### Calculated band gap on the k-point mesh and formation energy of crystals that contain iron

We calculated the band gap on the k-point mesh and formation energy of 12 crystals that contain iron using PBE+U as implemented in VASP, and the results are collected in the following table. Gaps under 0.1 eV are given as zero.

\begin{tabular}{lrrr}
\hline
crystal & structure & gap on the k-point mesh (eV) & formation energy (eV/atom) \\
\hline
Sr3VFe2O8 & P1 & 1.1 & -2.59 \\
Gd2Fe17C & C2/m & 0.0 & -0.03 \\
Na4Mn3FeO8 & P2/m & 1.4 & -1.97 \\
FeAu2F8 & P2\_1/c & 1.0 & -1.75 \\
RbKFe2F6 & P4/mmm & 3.6 & -2.80 \\
Li3V4FeO12 & C2 & 1.7 & -2.34 \\
BaV2Fe2O8 & P1 & 2.6 & -2.38 \\
V4Fe3AgO12 & R-3 & 0.6 & -1.96 \\
CrFeAsO5 & C2/c & 2.0 & -1.88 \\
La3SmFe4O12 & Pm & 2.8 & -2.86 \\
Ba3V2FeO9 & P6\_3/mmc & 1.4 & -2.76 \\
TaFeO4 & I4\_1md & 2.3 & -2.66 \\
\hline
\end{tabular}

A smaller band gap on the k-point mesh is mostly found in crystals whose formation energy is higher. Not all pairs follow the trend. For CrFeAsO5, the formation energy is higher than for Sr3VFe2O8 (−1.88 eV/atom against −2.59 eV/atom), while the band gap on the k-point mesh of CrFeAsO5 (2.0 eV) is larger than that of Sr3VFe2O8 (1.1 eV). While the formation energy hardly differs between RbKFe2F6 (−2.80 eV/atom) and Ba3V2FeO9 (−2.76 eV/atom), the band gap on the k-point mesh does, being 3.6 eV for the former and 1.4 eV for the latter. Of all entries, Gd2Fe17C shows the highest formation energy, −0.03 eV/atom, and La3SmFe4O12 the lowest, −2.86 eV/atom.